Here are the surface energy and mean nearest-neighbour distance I got for 8 films that contain niobium. All values were calculated in MACE with MACE-MPA-0.

```
crystal           crystal structure    film  surface energy (J/m²)  mean nearest-neighbour distance (Å)
NbCu(11-20)               NiAs type   8.0 Å                   0.65                                2.382
ZrTi2NbN4(11-20)                R3m   6.1 Å                   2.19                                2.047
Nb2WMo2(010)                   Fmm2   9.1 Å                   2.59                                2.718
LuNbO4(001)                    P2_1  10.7 Å                   1.98                                2.026
ZrNb3(010)                     Cmmm   4.8 Å                   1.74                                2.797
ZrNb2CN2(010)                  Immm   6.7 Å                   1.43                                2.188
Nb3Te4(0001)                 P6_3/m   5.5 Å                   0.62                                2.715
TiNbP2(100)                    Imm2   8.3 Å                   2.35                                2.457
```

In this table the mean nearest-neighbour distance and the surface energy showed no clear relation. The lowest surface energy belonged to Nb3Te4(0001) (0.62 J/m²) and the highest surface energy to Nb2WMo2(010) (2.59 J/m²).